# Table of mean nearest-neighbour distance and lattice parameter c: crystals of space group Cm that contain nitrogen

For 8 crystals of space group Cm that contain nitrogen, unnamed-code calculations at the r2SCAN+D3(BJ)-ATM level give the mean nearest-neighbour distance and lattice parameter c shown below.

```
crystal    mean nearest-neighbour distance (Å)  c (Å)
NbW2CN2                                   2.17   5.79
ScAlGa4N6                                 1.93   7.61
AlGa4InN6                                 1.93   5.23
GaIn2N3                                   2.03   8.09
Sc2AlGaN4                                 2.10   5.30
YSc2AlN4                                  2.14   5.62
B6PN5                                     1.60   6.41
AlGaIn4N6                                 2.01   8.05
```

Here lattice parameter c says little about mean nearest-neighbour distance. Lattice parameter c ranges from 5.23 Å for AlGa4InN6 to 8.09 Å for GaIn2N3.